## Computed volume per atom, elastic constant C33 and elastic constant C11 for a set of crystals of space group P4/mmm

Calculated values of volume per atom, elastic constant C33 and elastic constant C11 are given for 9 crystals of space group P4/mmm. All calculations were carried out in UPET at the PET-OMat-S level.

| crystal | volume per atom (Å³) | C33 (GPa) | C11 (GPa) |
|---|---|---|---|
| MnFe2Pd3 | 14.210 | 181 | 222 |
| Ti2AlRh | 15.634 | 175 | 121 |
| Ti3AlRu2 | 15.077 | 196 | 258 |
| Ta2Al5Rh | 15.953 | 199 | 207 |
| Fe5Pd3Rh2 | 13.583 | 230 | 243 |
| FeCu | 11.815 | 227 | 272 |
| ZrWSe4 | 22.208 | 175 | 99 |
| Ca4Mn2In2O11 | 12.854 | 155 | 257 |
| Zn4As2S | 19.876 | 120 | 107 |

A tendency is seen for the volume per atom to be smaller where the elastic constant C11 is higher. One deviation is found for Ti3AlRu2 and Fe5Pd3Rh2. The elastic constant C11 is 258 GPa for Ti3AlRu2 and 243 GPa for Fe5Pd3Rh2, while the volume per atom is 15.077 Å³ and 13.583 Å³, so the volume per atom of Ti3AlRu2 is larger despite its higher elastic constant C11. When the table is divided into the 3 crystals that contain iron and the rest, mean values of the volume per atom of 13.203 Å³ and 16.934 Å³ are found.